Films that contain cobalt: work function and surface energy

Each row of the table belongs to one of 18 films that contain cobalt and gives work function and surface energy, calculated with r2SCAN in VASP 6.6.1.

```
crystal	crystal structure	film	work function (eV)	surface energy (J/m²)
TaCo2(10-10)	P6_3/mmc	8.1 Å	4.329	3.011
Ta5CoMo4(110)	P4/mmm	6.8 Å	4.751	2.772
Al5Co2NiIr2(110)	P2/m	10.6 Å	4.431	2.763
CoWP(001)	Pnma	10.0 Å	4.322	2.539
Co2MoB4(001)	Immm	18.5 Å	5.059	2.505
Sc3CoC4(100)	Immm	8.5 Å	3.975	2.395
Al4CoNiRu2(100)	I4/mmm	10.4 Å	4.838	2.268
Ti2CoNi2Si4(11-20)	P3m1	5.8 Å	4.412	2.149
CoSi(001)	P2_13	6.6 Å	4.510	2.094
TiTaAl3Co(010)	Amm2	3.7 Å	3.553	2.038
CoNiGe2(010)	Pmc2_1	17.6 Å	4.424	2.021
CoPtSiGe(010)	Pmc2_1	18.1 Å	4.658	1.901
CoPtO2(11-20)	R-3m	7.0 Å	4.579	1.683
CoNi2Si6(100)	Immm	3.8 Å	4.672	1.581
CoNiSi3Ge(11-20)	R3m	3.8 Å	4.668	1.445
TiAl2Co(11-20)	R3m	7.1 Å	3.837	1.427
CoPtSi2(001)	P2_1	9.4 Å	5.126	1.105
LiCoAs(001)	P4/nmm	6.1 Å	3.018	0.432
```

Comparing the surface energy with the work function row by row gives no clear pattern. The surface energy hardly separates TiTaAl3Co(010) (2.038 J/m²) from CoNiGe2(010) (2.021 J/m²). Their work function, however, does: 3.553 eV for TiTaAl3Co(010) and 4.424 eV for CoNiGe2(010).